Films with (001) faces that contain palladium: work function and mean nearest-neighbour distance

Here we compare 9 films with (001) faces that contain palladium by their work function and mean nearest-neighbour distance. All values come from calculations with PBEsol in the unnamed plane-wave code.

```json
[
  {"crystal": "Au2Pd(001)", "crystal structure": "I4/mmm", "film": "12.1 Å", "work function (eV)": 5.3, "mean nearest-neighbour distance (Å)": 2.7811},
  {"crystal": "Pd(001)", "crystal structure": "fcc", "film": "11.6 Å", "work function (eV)": 5.3, "mean nearest-neighbour distance (Å)": 2.7244},
  {"crystal": "Cu2Ag2PdSn(001)", "crystal structure": "–", "film": "13 Å, Pd at the surface", "work function (eV)": 4.9, "mean nearest-neighbour distance (Å)": 2.6587},
  {"crystal": "AlPd8(001)", "crystal structure": "I4/mmm", "film": "7.7 Å", "work function (eV)": 5.1, "mean nearest-neighbour distance (Å)": 2.6333},
  {"crystal": "Cu3Pd(001)", "crystal structure": "–", "film": "14 Å, Pd at the surface", "work function (eV)": 5.3, "mean nearest-neighbour distance (Å)": 2.5157},
  {"crystal": "PdGe(001)", "crystal structure": "Pnma", "film": "6.2 Å", "work function (eV)": 4.4, "mean nearest-neighbour distance (Å)": 2.4752},
  {"crystal": "PdPtSiGe(001)", "crystal structure": "P2_1/m", "film": "12.2 Å", "work function (eV)": 4.6, "mean nearest-neighbour distance (Å)": 2.4291},
  {"crystal": "NiPdGe(001)", "crystal structure": "P4/nmm", "film": "12.4 Å", "work function (eV)": 4.5, "mean nearest-neighbour distance (Å)": 2.4155},
  {"crystal": "CoPdSi2(001)", "crystal structure": "P2_1", "film": "13.8 Å", "work function (eV)": 4.9, "mean nearest-neighbour distance (Å)": 2.3296}
]
```

Crystals with a larger mean nearest-neighbour distance mostly have a larger work function as well. PdGe(001) runs against this tendency: its mean nearest-neighbour distance is larger than that of CoPdSi2(001) (2.4752 Å against 2.3296 Å), yet its work function is smaller (4.4 eV against 4.9 eV). Of all entries, Au2Pd(001) has the largest mean nearest-neighbour distance, at 2.7811 Å, and CoPdSi2(001) the smallest mean nearest-neighbour distance, at 2.3296 Å.